## Computed values of formation energy, mean nearest-neighbour distance and effective electron mass for crystals that contain tin

The following table contains formation energy, mean nearest-neighbour distance and effective electron mass for 11 crystals that contain tin. The values were calculated with the unnamed code at the r2SCAN level.

| crystal | structure | formation energy (eV/atom) | mean nearest-neighbour distance (Å) | electron mass (mₑ) |
|---|---|---|---|---|
| SnCO4 | C2/m | -1.126 | 1.5125 | 0.51 |
| TiSi2SnO8 | P3m1 | -2.620 | 1.6627 | 1.18 |
| SnH5CI3N2 | Amm2 | -0.426 | 1.6995 | 0.26 |
| TiSiSn2O8 | P3m1 | -2.198 | 1.7358 | 0.77 |
| Ge2SnN4 | P2_1/m | -0.001 | 1.8619 | 0.20 |
| HfSiSn2O8 | Pm | -2.485 | 1.9388 | 0.35 |
| Ba2SrZr2SnO9 | Cmmm | -3.220 | 2.2336 | 0.92 |
| Si6Ge5Sn | P31m | 0.054 | 2.4005 | 0.35 |
| Sn2Se3S | C2 | -0.398 | 2.4831 | 0.29 |
| MgAg2SnSe4 | I-42m | -0.580 | 2.5869 | 0.10 |
| K2GeSnSb2 | P3m1 | -0.369 | 3.0630 | 0.19 |

The formation energy ranges from -3.220 eV/atom for Ba2SrZr2SnO9 to 0.054 eV/atom for Si6Ge5Sn. Crystals with a larger effective electron mass tend to have a lower formation energy. Against this trend, the formation energy of Si6Ge5Sn (0.054 eV/atom) is higher than that of MgAg2SnSe4 (-0.580 eV/atom), even though the effective electron mass of Si6Ge5Sn (0.35 mₑ) is larger than that of MgAg2SnSe4 (0.10 mₑ). The mean formation energy amounts to -2.330 eV/atom among the 5 crystals that contain oxygen and to -0.287 eV/atom among the rest.